Results for crystals of space group Cmm2 that contain phosphorus: density, lattice parameter a and lattice parameter b

The table lists the density, lattice parameter a and lattice parameter b of 8 crystals of space group Cmm2 that contain phosphorus, calculated with PET-OMAD-S in UPET 0.3.1.

| crystal | density (g/cm³) | a (Å) | b (Å) |
|---|---|---|---|
| Ga2In2Sb3P | 5.466 | 8.64 | 8.69 |
| Mg3Sb2As2P2 | 3.707 | 8.57 | 8.90 |
| GaIn3Sb2P2 | 5.291 | 8.54 | 8.62 |
| Nb2Cd3Sb2P2 | 6.281 | 8.20 | 8.86 |
| Al2In2SbP3 | 4.178 | 8.18 | 8.28 |
| Ga2In2SbP3 | 4.912 | 8.17 | 8.25 |
| Sc3Al3Ga2P8 | 2.819 | 7.89 | 7.88 |
| In2B2SbP3 | 5.062 | 6.62 | 7.47 |

Across the table, Ga2In2Sb3P is at the top end of the lattice parameter a range with 8.64 Å, and In2B2SbP3 is at the bottom end with 6.62 Å. The lattice parameter a mostly increases along with the lattice parameter b, with some exceptions. Compare Mg3Sb2As2P2 and Ga2In2Sb3P: the lattice parameter b is 8.90 Å for Mg3Sb2As2P2 and 8.69 Å for Ga2In2Sb3P, so Mg3Sb2As2P2 has the larger lattice parameter b. Its lattice parameter a is nevertheless smaller, at 8.57 Å against 8.64 Å.